**Data on formation energy and lattice parameter a for crystals of space group P3m1**

The table lists the formation energy and lattice parameter a of 10 crystals of space group P3m1, calculated with rev-vdW-DF2 in VASP 6.6.1.

```json
[
  {"crystal": "Ga2In2SbP3", "formation energy (eV/atom)": -0.1361, "a (Å)": 4.1219},
  {"crystal": "Pt4Te3Se5", "formation energy (eV/atom)": -0.3513, "a (Å)": 3.9003},
  {"crystal": "AlSnPS", "formation energy (eV/atom)": -0.4436, "a (Å)": 3.7952},
  {"crystal": "SiPI", "formation energy (eV/atom)": -0.0852, "a (Å)": 3.6109},
  {"crystal": "NbReTe3S", "formation energy (eV/atom)": -0.2236, "a (Å)": 3.5352},
  {"crystal": "Al2CuGeS5", "formation energy (eV/atom)": -0.7601, "a (Å)": 3.5281},
  {"crystal": "VBiCl", "formation energy (eV/atom)": -0.4242, "a (Å)": 3.3157},
  {"crystal": "TaMoSe2S2", "formation energy (eV/atom)": -0.9117, "a (Å)": 3.3101},
  {"crystal": "TaWSeS3", "formation energy (eV/atom)": -0.9738, "a (Å)": 3.2787},
  {"crystal": "TiW3SeS7", "formation energy (eV/atom)": -0.9935, "a (Å)": 3.2191}
]
```

With 4.1219 Å, Ga2In2SbP3 shows the largest lattice parameter a. TiW3SeS7 shows the smallest, with 3.2191 Å. Crystals with a larger lattice parameter a tend to have a higher formation energy as well. The trend does not hold for Pt4Te3Se5 and SiPI. Although the lattice parameter a of Pt4Te3Se5 is larger (3.9003 Å versus 3.6109 Å), its formation energy, -0.3513 eV/atom, is lower than that of SiPI, -0.0852 eV/atom. The comparison of AlSnPS with NbReTe3S shows the same kind of deviation, as AlSnPS has a larger lattice parameter a, 3.7952 Å compared with 3.5352 Å, and nevertheless a lower formation energy, -0.4436 eV/atom compared with -0.2236 eV/atom. Crystals that contain phosphorus, 3 in number, average 3.8427 Å in lattice parameter a, while the rest average 3.4410 Å.